Results for films that contain carbon: minimum direct gap and ionisation energy

This table holds calculated minimum direct gap and ionisation energy for 18 films that contain carbon, obtained with HSE06@PBE in GPAW 26.7.0. The structures had been relaxed beforehand with r2SCAN.

\begin{tabular}{lrrrr}
\hline
crystal & crystal structure & film & minimum direct gap (eV) & ionisation energy (eV) \\
\hline
MgC2(001) & I4/mmm & 8.4 Å & 4.06 & 7.686 \\
Na2PtC2(11-20) & P-3m1 & 9.1 Å & 0.86 & 4.093 \\
BaMgC2O6(11-20) & R-3m & 10.1 Å & 5.99 & 7.939 \\
SnC(110) & zinc blende & 7.2 Å, H-capped & 2.97 & 5.013 \\
Cs2PtC2(11-20) & P-3m1 & 8.6 Å & 1.62 & 2.813 \\
Rb2PtC2(11-20) & P-3m1 & 5.5 Å & 1.84 & 1.839 \\
K2PtC2(11-20) & P-3m1 & 10.4 Å & 1.45 & 2.979 \\
Ag2CO3(001) & P2\_1/m & 14.8 Å & 2.19 & 7.394 \\
NaCNO(11-20) & R3m & 8.6 Å & 5.87 & 7.121 \\
CaC2(110) & I4/mmm & 16.2 Å & 2.89 & 5.809 \\
BaCSNCl(010) & P2\_1/m & 9.3 Å & 5.34 & 6.419 \\
LiC(100) & Immm & 5.4 Å & 4.64 & 6.787 \\
Al2CO(11-20) & P-6m2 & 3.5 Å & 3.56 & 6.135 \\
K4HfCS6(010) & Imm2 & 5.7 Å & 3.04 & 4.662 \\
SiC(10-10) & wurtzite & 5.4 Å, H-capped & 4.61 & 5.685 \\
MgAl2C2(10-11) & P-3m1 & 10.5 Å & 2.53 & 4.064 \\
Rb2PdC2(11-20) & P-3m1 & 5.3 Å & 1.75 & 2.249 \\
LiBC(11-20) & P6\_3/mmc & 6.9 Å & 1.73 & 4.756 \\
\hline
\end{tabular}

Of all entries, the ionisation energy was highest for BaMgC2O6(11-20) (7.939 eV) and lowest for Rb2PtC2(11-20) (1.839 eV). Crystals with a higher ionisation energy mostly had a larger minimum direct gap as well.

This did not hold for Ag2CO3(001) and SiC(10-10). Ag2CO3(001) had a higher ionisation energy (7.394 eV, against 5.685 eV for SiC(10-10)), and yet its minimum direct gap was smaller: 2.19 eV against 4.61 eV. Another pair that did not follow the tendency was Na2PtC2(11-20) and Rb2PtC2(11-20). Na2PtC2(11-20) had the higher ionisation energy (4.093 eV versus 1.839 eV), but its minimum direct gap was smaller, at 0.86 eV against 1.84 eV. Averaged over the 4 crystals that contain platinum, the ionisation energy was 2.931 eV, compared with 5.837 eV for the others.